**Calculated band gaps of crystals of space group Amm2**

We calculated the band gaps of 17 crystals of space group Amm2 with HSE06, using Quantum ESPRESSO, and the results are given below. The geometries used here came from an earlier relaxation with r2SCAN. The mean atomic mass was not a calculated result but followed from the formula.

| crystal | mean atomic mass (u) | band gap (eV) |
|---|---|---|
| CsCN | 53 | 5.77 |
| CsNbO3 | 55 | 5.12 |
| Sr2HfTiO6 | 50 | 4.07 |
| Ba3HfTi2O9 | 55 | 4.03 |
| LiNbO3 | 30 | 3.93 |
| K5PS4Cl2 | 35 | 3.82 |
| BaTiO3 | 47 | 3.71 |
| RbNbO3 | 45 | 3.70 |
| NaNbO3 | 33 | 3.49 |
| KNbO3 | 36 | 3.39 |
| CsAg2IBrCl | 98 | 3.32 |
| CrMoO6 | 30 | 2.84 |
| Cs5KS6 | 75 | 2.60 |
| CsK5S6 | 43 | 2.58 |
| Ag5PS4Cl2 | 64 | 2.54 |
| TiSi3C4 | 23 | 2.45 |
| CsRbCu2S4 | 59 | 1.57 |

We saw no clear link between the band gap and the mean atomic mass of these crystals. With almost equal band gap (2.60 eV for Cs5KS6, 2.58 eV for CsK5S6), the two differed clearly in mean atomic mass, at 75 u and 43 u. The band gap ranged from 1.57 eV for CsRbCu2S4 to 5.77 eV for CsCN. The mean band gap was 2.62 eV for the 5 crystals that contain sulfur, against 3.82 eV for the rest.